For 18 crystals that contain titanium, the mean nearest-neighbour distance and formation energy given below were computed with SIESTA 5.4.2 at the revPBE level. The mean atomic mass listed in the table is derived from the composition rather than from the calculations.

```
crystal             mean nearest-neighbour distance (Å)  formation energy (eV/atom)  mean atomic mass (u)
BaSrTi2O6 (R3m)                                   2.053                      -3.111                    42
LaYTi2O6 (Fm-3m)                                  2.137                      -3.018                    42
LaTi2TaO8 (I-4m2)                                 1.904                      -2.994                    45
TiTaO4 (Cmmm)                                     2.021                      -2.841                    49
Ti3NbO8 (P2/m)                                    1.990                      -2.830                    30
CaMgTi4O8 (Amm2)                                  2.062                      -2.809                    27
TiSiO4 (C2)                                       1.716                      -2.782                    23
Li2TiWO6 (P4/m)                                   2.010                      -2.387                    34
TiWO5 (I4mm)                                      1.868                      -2.312                    45
Ti2SnPbO6 (P4/mmm)                                2.149                      -2.254                    52
SrTiSnPbO6 (F-43m)                                2.168                      -2.215                    56
TiAlBi2O6 (P4/mmm)                                2.091                      -1.886                    59
Ti2NiS4 (C2/m)                                    2.412                      -1.116                    40
ZrTi2PdSi4 (Pm)                                   2.502                      -0.594                    51
Ti2ZnPt (P4mm)                                    2.721                      -0.585                    89
ZrTi2CoSi4 (Pm)                                   2.446                      -0.552                    45
TiPdPt2Si4 (Pm)                                   2.493                      -0.543                    82
Ti2W2Si3Ge (Pmm2)                                 2.632                      -0.217                    78
```

With some exceptions, the crystals with a higher formation energy also show a larger mean nearest-neighbour distance. This tendency is not without exceptions. Although TiWO5 has the higher formation energy (-2.312 eV/atom against -3.018 eV/atom for LaYTi2O6), its mean nearest-neighbour distance of 1.868 Å is smaller than that of LaYTi2O6, 2.137 Å. Similarly, TiSiO4 and BaSrTi2O6 depart from the trend: although the formation energy of TiSiO4 is higher (-2.782 eV/atom compared with -3.111 eV/atom), its mean nearest-neighbour distance is smaller (1.716 Å versus 2.053 Å). Of all entries, Ti2W2Si3Ge shows the highest formation energy, -0.217 eV/atom, whereas the formation energy of BaSrTi2O6, -3.111 eV/atom, is the lowest. Separating the 12 crystals that contain oxygen from the rest gives mean formation energy values of -2.620 eV/atom and -0.601 eV/atom, respectively.